The table lists the Fermi velocity, density of states near the Fermi level and mean nearest-neighbour distance of 17 crystals of two elements, calculated with r2SCAN in VASP.

```
crystal    structure  mean Fermi velocity (×10⁵ m/s)  DOS within 0.2 eV of the Fermi level (states/eV per atom)  mean nearest-neighbour distance (Å)
HfBe2         P6/mmm                            5.55                                                        0.5                                 2.35
RuW3            P2/m                            4.75                                                        0.8                                 2.69
TaW2           P-3m1                            7.30                                                        0.4                                 2.77
Si2Sn         P6/mmm                           10.36                                                        0.5                                 2.63
CuF      zinc blende                            0.87                                                        1.3                                 2.07
Ca3Al          Fm-3m                            4.06                                                        0.7                                 3.44
NbCd3     Cu3Au type                            4.97                                                        0.4                                 3.03
FeN      zinc blende                            4.07                                                        0.5                                 1.82
VCr        CsCl type                            4.61                                                        1.0                                 2.51
Be3Ni     Cu3Au type                            8.75                                                        0.3                                 2.28
NbV        CsCl type                            4.24                                                        1.8                                 2.74
ScAg2         I4/mmm                            5.53                                                        0.4                                 2.91
GaRu3         I4/mmm                            3.70                                                        1.1                                 2.63
LaB2          P6/mmm                            5.38                                                        0.5                                 2.24
AlIn            Cmmm                           14.80                                                        0.4                                 3.09
GeAs       rock salt                           15.62                                                        0.3                                 2.69
GaSi     zinc blende                            7.99                                                        0.6                                 2.42
```

In this table, the density of states near the Fermi level and the mean nearest-neighbour distance vary largely independently of each other. The mean nearest-neighbour distance spans from 1.82 Å for FeN to 3.44 Å for Ca3Al.